Calculated surface energy and mean nearest-neighbour distance of films with (111) faces

For this exercise we took 8 films with (111) faces and calculated their surface energy and mean nearest-neighbour distance with MEAM, using LAMMPS. The results are in the table.

```
crystal     crystal structure    film  surface energy (J/m²)  mean nearest-neighbour distance (Å)
Ag(111)                   fcc  12.0 Å                  0.833                                 2.85
Pt(111)                   fcc  20.6 Å                  1.708                                 2.77
TiPd3(111)         Cu3Au type   8.9 Å                  2.030                                 2.75
Rh(111)                   fcc   8.8 Å                  2.601                                 2.69
Ni3Pt(111)         Cu3Au type   8.4 Å                  1.609                                 2.53
TiNi3(111)         Cu3Au type   8.2 Å                  2.103                                 2.52
MnNi3(111)         Cu3Au type   6.1 Å                  1.559                                 2.49
Co(111)                 Fd-3m   9.4 Å                  1.858                                 2.37
```

Of all the crystals, Rh(111) had the highest surface energy (2.601 J/m²), while Ag(111) had the lowest (0.833 J/m²). We also compared the mean nearest-neighbour distance with the surface energy, but in this table the two showed no clear relation.